## Calculated density of states near the Fermi level and maximum atomic spin moment for chromium-doped crystals

We calculated density of states near the Fermi level and maximum atomic spin moment for 8 chromium-doped crystals. The method was r2SCAN and the program was the unnamed code. The results are collected in the table below. These results rest on structures relaxed with PBEsol, which is another method than the one used here.

<table>
<tr><th>crystal</th><th>crystal structure</th><th>defect</th><th>DOS within 0.4 eV of the Fermi level (states/eV per atom)</th><th>max. spin moment of an atom (μB)</th></tr>
<tr><td>Ba2RuSnO6</td><td>P4/mmm</td><td>Cr-doped, cell of 40 atoms</td><td>0.27</td><td>2.12</td></tr>
<tr><td>TiAl4Mo</td><td>C2/m</td><td>Cr-doped, cell of 24 atoms</td><td>0.47</td><td>2.62</td></tr>
<tr><td>TaNbCo8Mo2</td><td>P3m1</td><td>Cr-doped, cell of 36 atoms</td><td>1.15</td><td>2.66</td></tr>
<tr><td>TiAs</td><td>NiAs type</td><td>Cr-doped, −0.8% biaxial strain in the (0001) plane, cell of 36 atoms</td><td>0.70</td><td>2.82</td></tr>
<tr><td>FeCo3Ni3Ge</td><td>P4mm</td><td>Cr-doped, cell of 32 atoms</td><td>0.76</td><td>2.98</td></tr>
<tr><td>Fe6PdPt</td><td>P4/mmm</td><td>Cr-doped, cell of 32 atoms</td><td>0.86</td><td>3.03</td></tr>
<tr><td>FeCo</td><td>CsCl type</td><td>Cr-doped, cell of 32 atoms</td><td>0.37</td><td>3.04</td></tr>
<tr><td>Fe2CoNi5</td><td>Pmmm</td><td>Cr-doped, cell of 32 atoms</td><td>0.54</td><td>3.12</td></tr>
</table>

Knowing the density of states near the Fermi level of a crystal here tells us little about its maximum atomic spin moment. The two are not clearly related. The largest maximum atomic spin moment in this set belongs to Cr-doped Fe2CoNi5, and the smallest maximum atomic spin moment belongs to Cr-doped Ba2RuSnO6. Their values are 3.12 μB and 2.12 μB.